For 10 crystals with the spinel structure, the table reports the density, lattice parameter a and band gap. All entries come from LDA calculations that we run in CP2K.

| crystal | density (g/cm³) | a (Å) | band gap (eV) |
|---|---|---|---|
| Mg2SiO4 | 3.6 | 8.031 | 5.2 |
| Al2CdS4 | 3.7 | 10.187 | 2.5 |
| ZnAl2S4 | 3.4 | 9.895 | 2.3 |
| Ge2SiN4 | 6.0 | 7.996 | 1.8 |
| La2MgS4 | 3.7 | 11.512 | 1.3 |
| In2CuS4 | 5.0 | 10.374 | 0.0 |
| Co2NiTe4 | 8.0 | 10.428 | 0.0 |
| FeNi2Se4 | 7.1 | 9.709 | 0.0 |
| FeNi2S4 | 5.2 | 9.164 | 0.0 |
| FeNi2Te4 | 7.9 | 10.482 | 0.0 |

A larger band gap mostly goes with a lower density in this set. One exception is Ge2SiN4: its band gap is larger than that of In2CuS4 (1.8 eV against 0.0 eV), yet its density is higher (6.0 g/cm³ against 5.0 g/cm³). We split the table into the 4 crystals that contain nickel and the others. Their mean band gap is 0.0 eV and 2.2 eV, respectively.